I ran r2SCAN calculations in the unnamed code for 15 films that contain silicon, and the table gives the resulting density of states near the Fermi level, work function and surface energy.

| crystal | crystal structure | film | DOS within 0.2 eV of the Fermi level (states/eV per atom) | work function (eV) | surface energy (J/m²) |
|---|---|---|---|---|---|
| TiNbSi4(010) | Amm2 | 3.5 Å | 0.73 | 4.710 | 2.124 |
| VSi2(11-20) | P6_222 | 9.8 Å | 0.59 | 4.344 | 2.323 |
| NiPtSi2(010) | Pmc2_1 | 5.7 Å | 0.57 | 4.774 | 2.146 |
| TiRu2Si(110) | Heusler | 6.3 Å | 0.56 | 4.398 | 2.689 |
| TiSi2(100) | Cmcm | 7.0 Å | 0.54 | 4.351 | 2.124 |
| NiSi(001) | Pnma | 8.5 Å | 0.49 | 4.548 | 2.107 |
| ThSi2(110) | I4_1/amd | 7.2 Å | 0.48 | 3.749 | 0.971 |
| TiSiGe(110) | Fdd2 | 10.6 Å | 0.44 | 4.295 | 1.670 |
| NbSiC2(10-10) | P6_3mc | 5.5 Å | 0.43 | 4.220 | 1.709 |
| TiSi(010) | Cmmm | 4.2 Å | 0.37 | 3.584 | 1.062 |
| LaAlSi2(11-20) | P-3m1 | 8.3 Å | 0.37 | 3.470 | 0.968 |
| SiSn2Pb(010) | P2_1/m | 8.9 Å | 0.32 | 4.577 | 0.695 |
| PtSi(001) | Pnma | 12.0 Å | 0.28 | 4.835 | 1.605 |
| TaSi2SnC2(11-20) | P3m1 | 9.3 Å | 0.24 | 4.538 | 1.567 |
| Si3C(11-20) | R3m | 16.5 Å | 0.18 | 4.763 | 0.806 |

On the whole, the density of states near the Fermi level follows the surface energy: where the surface energy is higher, the density of states near the Fermi level is usually higher too. This does not hold for TiRu2Si(110) and TiNbSi4(010). Although the surface energy of TiRu2Si(110) is higher (2.689 J/m² compared with 2.124 J/m²), its density of states near the Fermi level is lower (0.56 states/eV per atom compared with 0.73 states/eV per atom). At the upper end of the surface energy values is TiRu2Si(110) with 2.689 J/m². At the lower end is SiSn2Pb(010) with 0.695 J/m². TiNbSi4(010) and NiSi(001) are practically equal in surface energy (2.124 J/m², 2.107 J/m²) yet differ clearly in density of states near the Fermi level (0.73 states/eV per atom, 0.49 states/eV per atom).